**Results for films with (110) faces: work function and density of states near the Fermi level**

The table below lists the work function and density of states near the Fermi level of 14 films with (110) faces, calculated with r2SCAN in the unnamed code. The structures were taken from an earlier relaxation with PBE.

```
crystal           crystal structure                    film  work function (eV)  DOS within 0.2 eV of the Fermi level (states/eV per atom)
NiRu3(110)                   Cmc2_1                  13.5 Å               4.762                                                        1.3
LaMg(110)                 CsCl type                   8.4 Å               3.274                                                        0.9
Ni3Pt(110)                     C2/m                   8.8 Å               4.880                                                        0.9
Ta3Mo3N4(110)                  P4mm                   4.3 Å               3.384                                                        0.9
Cd2Ni3Sn2(110)                 C2/m                   8.0 Å               4.080                                                        0.6
Fe2NiRu(110)                 P4/mmm                   6.3 Å               4.813                                                        0.6
FeCo3B2(110)                   Fmm2                   5.5 Å               4.458                                                        0.6
Ni2Si(110)             antifluorite                  13.2 Å               4.926                                                        0.5
HfTiSi2Ge2(110)                F222                   8.7 Å               4.002                                                        0.5
FeCo(110)                         –  8 Å, Fe at the surface               4.895                                                        0.4
AlCu3(110)                    Fm-3m                   4.1 Å               4.709                                                        0.4
ReMoTe2S2(110)                 Imm2                   5.1 Å               4.689                                                        0.4
IrSn4(110)                     Ccce                  11.3 Å               4.246                                                        0.4
Pd4Pt2Si2Ge(110)               Amm2                   6.9 Å               4.738                                                        0.3
```

The values in the table reveal no clear connection between density of states near the Fermi level and work function. The work function ranges from 3.274 eV for LaMg(110) to 4.926 eV for Ni2Si(110).